Crystals with the rock-salt structure: formation energy, density and lattice parameter a

Below are formation energy, density and lattice parameter a for 8 crystals with the rock-salt structure. These are calculated values, obtained with rSCAN in GPAW.

```
crystal	formation energy (eV/atom)	density (g/cm³)	a (Å)
HfC	-1.15	12.7	4.64
CdSe	-0.64	6.9	5.68
ZrC	-1.07	6.6	4.70
InSe	-0.54	6.4	5.86
GeSe	-0.14	5.7	5.61
TiC	-1.03	4.9	4.32
AlSe	-0.46	4.4	5.43
MgO	-2.98	3.6	4.20
```

The formation energy ranges from −2.98 eV/atom for MgO to −0.14 eV/atom for GeSe. Crystals with a higher formation energy mostly have a larger lattice parameter a as well. GeSe and InSe go against this tendency. GeSe has the higher formation energy of the two (−0.14 eV/atom against −0.54 eV/atom). Yet its lattice parameter a is smaller: 5.61 Å against 5.86 Å. Of the crystals listed, 4 contain selenium. Their mean formation energy is −0.45 eV/atom, against −1.56 eV/atom for the others. Down the group, with only one element changed, the formation energy falls steadily: TiC −1.03 eV/atom, ZrC −1.07 eV/atom, HfC −1.15 eV/atom.